# Computed effective electron mass and minimum direct gap for crystals that contain titanium

Using VASP at the r2SCAN level, the effective electron mass and minimum direct gap were worked out for 13 crystals that contain titanium, as the table shows. No calculation was needed for the mean atomic mass, which followed from each formula.

| crystal | electron mass (mₑ) | mean atomic mass (u) | minimum direct gap (eV) |
|---|---|---|---|
| HfTiS4 (P-4m2) | 0.211 | 59.1 | 0.594 |
| TiMnO3 (R-3) | 2.206 | 30.2 | 1.989 |
| Ti2SnO6 (C222) | 1.401 | 34.5 | 4.079 |
| Ba2TiSnO6 (Pmm2) | 0.390 | 53.7 | 3.123 |
| Hf3TiO8 (Pm-3m) | 1.756 | 59.3 | 1.970 |
| La2TiGeO7 (Cmc2_1) | 2.955 | 46.4 | 3.110 |
| TiZnGaIr (F-43m) | 1.601 | 93.8 | 0.740 |
| La2Ti2O7 (Fd-3m) | 0.939 | 44.1 | 3.290 |
| LaTiNO2 (I2_12_12_1) | 1.137 | 46.6 | 1.669 |
| Ti2SiSnO8 (Pmmm) | 0.890 | 30.9 | 1.731 |
| BaSrTi2O6 (I4mm) | 0.642 | 41.7 | 2.246 |
| Sr2Ti3PbO9 (P4/mmm) | 0.658 | 44.7 | 2.518 |
| TiSn3S8 (R-3m) | 0.589 | 55.0 | 0.921 |

At one end of the range was La2TiGeO7, with an effective electron mass of 2.955 mₑ. At the other was HfTiS4, with 0.211 mₑ. In this table, the effective electron mass and the minimum direct gap showed no clear relation to each other.

These results did not reveal which crystals could be made in practice. Some of them existed only on paper.